Below are the calculated density and lattice parameter a of 8 crystals with the bcc structure. All values were obtained with revPBE in VASP.

```
crystal  density (g/cm³)  a (Å)
Ta                  16.2   3.34
P                    3.6   3.06
Zn                   6.8   3.17
Mg                   1.7   3.60
C                    3.0   2.38
Lu                   9.5   3.95
Sc                   2.9   3.72
In                   6.6   3.86
```

Within this set, the density does not follow the lattice parameter a in any clear way. The largest lattice parameter a in the table belongs to Lu, at 3.95 Å. The smallest lattice parameter a belongs to C, at 2.38 Å.